**Results for films that contain aluminium: surface energy, density of states near the Fermi level and mean nearest-neighbour distance**

The surface energy, density of states near the Fermi level and mean nearest-neighbour distance of 14 films that contain aluminium follow, all computed in VASP with PBEsol.

```
crystal,crystal structure,film,surface energy (J/m²),DOS within 0.2 eV of the Fermi level (states/eV per atom),mean nearest-neighbour distance (Å)
Al2CoNi(010),Pmc2_1,9.8 Å,2.14,0.53,2.32
Al2GaCo2(11-20),P3m1,6.0 Å,1.91,0.95,2.38
Al9Rh2(001),P2_1/c,4.3 Å,1.72,0.52,2.44
AlNi(101),CsCl type,12.2 Å,1.80,0.44,2.45
Al2Cu(111),antifluorite,13.2 Å,1.40,0.41,2.46
Al3Ni2Rh(001),C2/m,18.7 Å,1.75,0.48,2.47
AlCu(11-20),WC type,6.9 Å,1.28,0.35,2.47
Al3NiPtRh(110),P4mm,8.3 Å,1.66,0.48,2.49
Al3Ni(010),C2/m,4.2 Å,1.45,0.48,2.59
AlPt3(101),I4/mcm,4.5 Å,1.96,0.88,2.62
AlCuAg(100),C2/m,6.6 Å,1.25,0.31,2.69
TiAl(11-20),WC type,7.1 Å,1.71,0.91,2.71
Mg4AlSb(11-20),R-3m,7.0 Å,0.68,0.46,2.78
Al3Ag(111),Cu3Au type,11.6 Å,0.77,0.43,2.84
```

Across the table, surface energies and mean nearest-neighbour distances mostly move in opposite directions. Not every pair follows the rule. The surface energy of AlPt3(101) is higher than that of Al2Cu(111), 1.96 J/m² against 1.40 J/m², yet its mean nearest-neighbour distance, 2.62 Å, is larger than that of Al2Cu(111), 2.46 Å. The mean nearest-neighbour distance ranges from 2.32 Å for Al2CoNi(010) to 2.84 Å for Al3Ag(111).